The Fermi velocity, density of states near the Fermi level, density and mean nearest-neighbour distance tabulated here were calculated for 10 crystals of space group P3m1. The calculations used PBE and were run in GPAW. Some of the crystals considered exist only on paper, and calculations of this type give no indication of whether all of them can be made.

| crystal | mean Fermi velocity (×10⁵ m/s) | DOS within 0.2 eV of the Fermi level (states/eV per atom) | density (g/cm³) | mean nearest-neighbour distance (Å) |
|---|---|---|---|---|
| VInSnC | 2.8 | 0.71 | 6.133 | 2.162 |
| ZrTaC | 2.8 | 1.01 | 10.243 | 2.234 |
| Fe2NiCu | 3.2 | 0.83 | 8.293 | 2.510 |
| GaAuSe2 | 3.4 | 0.28 | 6.556 | 2.519 |
| TiNbSi | 3.6 | 0.75 | 5.384 | 2.545 |
| TaCrCo | 2.7 | 0.88 | 11.559 | 2.593 |
| Mo2GeSn | 3.4 | 0.41 | 7.739 | 2.624 |
| PdPtAsI | 3.4 | 0.63 | 9.594 | 2.700 |
| InAgAuPd | 8.4 | 0.31 | 10.253 | 2.743 |
| PdPtPbSb | 7.3 | 0.48 | 11.932 | 2.779 |

Taken as a whole, the table suggests that a larger mean nearest-neighbour distance usually accompanies a higher Fermi velocity. Fe2NiCu and TaCrCo illustrate an exception: the Fermi velocity of Fe2NiCu (3.2 ×10⁵ m/s) is higher than that of TaCrCo (2.7 ×10⁵ m/s), but the mean nearest-neighbour distance of Fe2NiCu (2.510 Å) is smaller than that of TaCrCo (2.593 Å). In terms of Fermi velocity, InAgAuPd (8.4 ×10⁵ m/s) and TaCrCo (2.7 ×10⁵ m/s) mark the two ends of the range.